**Overview of ionisation energy, electron affinity and band gap in films that contain germanium**

Here you will find 8 films that contain germanium together with their ionisation energy, electron affinity and band gap. Every value comes from an optB88-vdW calculation run in SIESTA 5.4.2. We started from structures that had been relaxed with PBEsol.

```
crystal         crystal structure    film  ionisation energy (eV)  electron affinity (eV)  band gap (eV)
HfGeO4(100)                  Cmmm   9.8 Å                     7.8                    7.21           0.62
GeSnO4(100)               P-42_1m   6.9 Å                     8.2                    6.47           1.72
SiGeO4(010)                  Cmmm   6.1 Å                     8.2                    5.77           2.41
Si2GeN4(010)               P2_1/m   5.9 Å                     6.3                    4.73           1.55
Si2GeC(11-20)                P3m1   3.5 Å                     4.7                    4.44           0.25
GeTe(11-20)                   R3m  10.4 Å                     4.8                    4.17           0.58
Si2Ge2SnC(100)               Imm2   3.6 Å                     4.9                    3.95           0.91
ZrGeO4(001)                I4_1/a   5.3 Å                     7.5                    3.87           3.63
```

At the upper end of the band gap range is ZrGeO4(001), with 3.63 eV. At the lower end is Si2GeC(11-20), with 0.25 eV. On the whole, ionisation energy and band gap rise together here: a higher ionisation energy usually comes with a larger band gap.

One exception is HfGeO4(100). Its ionisation energy is higher than that of Si2GeN4(010) (7.8 eV against 6.3 eV), yet its band gap is smaller (0.62 eV against 1.55 eV). GeSnO4(100) likewise does not follow the tendency when set against ZrGeO4(001). With 8.2 eV, its ionisation energy is higher than the 7.5 eV of ZrGeO4(001), while its band gap is smaller, at 1.72 eV compared with 3.63 eV.